# Crystals of space group P4mm: calculated minimum direct gap, elastic constant C13, maximum zone-centre phonon frequency without LO shift and Young's modulus

The following table summarises minimum direct gap, elastic constant C13, maximum zone-centre phonon frequency without LO shift and Young's modulus for 8 crystals of space group P4mm. The values were computed in GPAW 26.7.0 at the PBE level.

| crystal | minimum direct gap (eV) | C13 (GPa) | max. phonon at Γ, no LO shift (cm⁻¹) | Young's modulus (GPa) |
|---|---|---|---|---|
| K2Na2PBr | 0.2 | 11 | 239 | 19 |
| La2AsClF2 | 0.3 | 50 | 286 | 73 |
| CsY2AsC | 0.4 | 8 | 349 | 29 |
| K2Ca2AsP | 1.6 | 17 | 234 | 28 |
| CsTlICl | 2.7 | 4 | 113 | 10 |
| CsTlBrCl | 2.9 | 4 | 109 | 12 |
| KNaHI | 3.7 | 5 | 760 | 10 |
| Cs2BrCl | 4.4 | 5 | 135 | 18 |

Crystals with a higher elastic constant C13 tend to have a higher Young's modulus as well, though not without exceptions. One departure from this is found for KNaHI compared with CsTlBrCl. The elastic constant C13 is higher for KNaHI (5 GPa against 4 GPa), but the Young's modulus is lower (10 GPa against 12 GPa). The 3 crystals that contain arsenic have a mean Young's modulus of 43 GPa, the others one of 14 GPa.